For 13 crystals of space group P-42m, the minimum direct gaps were calculated with PBE. The calculations were done in Quantum ESPRESSO. The table shows the results. The mean atomic mass depends only on the chemical formula. It is therefore not a calculated property.

<table>
<tr><th>crystal</th><th>minimum direct gap (eV)</th><th>mean atomic mass (u)</th></tr>
<tr><td>Hf2TiSnO8</td><td>3.2</td><td>54.3</td></tr>
<tr><td>Zn2CdHgS4</td><td>0.9</td><td>71.5</td></tr>
<tr><td>B4Sb2AsP</td><td>0.9</td><td>49.1</td></tr>
<tr><td>MgZn2GeO4</td><td>1.2</td><td>36.5</td></tr>
<tr><td>Al4Sb2AsP</td><td>0.6</td><td>57.2</td></tr>
<tr><td>Mg3Cd3P4</td><td>0.3</td><td>53.4</td></tr>
<tr><td>Zn2CdHgSe4</td><td>0.2</td><td>95.0</td></tr>
<tr><td>GaInB2N4</td><td>1.8</td><td>32.8</td></tr>
<tr><td>Al6GaBSb8</td><td>0.5</td><td>76.0</td></tr>
<tr><td>Zn2CdHgTe4</td><td>0.3</td><td>119.3</td></tr>
<tr><td>Al6GaBN8</td><td>3.3</td><td>22.2</td></tr>
<tr><td>Al5Ga2InN8</td><td>2.4</td><td>31.3</td></tr>
<tr><td>CaMgZn2O4</td><td>2.0</td><td>32.4</td></tr>
</table>

Among these crystals, the minimum direct gap is largest for Al6GaBN8, with 3.3 eV. It is smallest for Zn2CdHgSe4, with 0.2 eV. The mean atomic mass and the minimum direct gap seem to move in opposite directions. There may be exceptions to this. One exception can be seen when Hf2TiSnO8 is compared with MgZn2GeO4. Hf2TiSnO8 has the higher mean atomic mass, 54.3 u against 36.5 u. But its minimum direct gap is larger, 3.2 eV against 1.2 eV. The mean atomic mass of Hf2TiSnO8 (54.3 u) is almost equal to that of Mg3Cd3P4 (53.4 u). Yet the minimum direct gap differs clearly, with 3.2 eV for Hf2TiSnO8 and 0.3 eV for Mg3Cd3P4. In the series Zn2CdHgS4 0.9 eV, Zn2CdHgSe4 0.2 eV, Zn2CdHgTe4 0.3 eV, one element is replaced by the next one down its group. The minimum direct gap rises at some steps and falls at others. I split the table into two groups. The 3 crystals that contain nitrogen have a mean minimum direct gap of 2.5 eV. For the rest, the mean is 1.0 eV.

These results do not prove that the crystals can be made. Some of the crystals exist only on paper.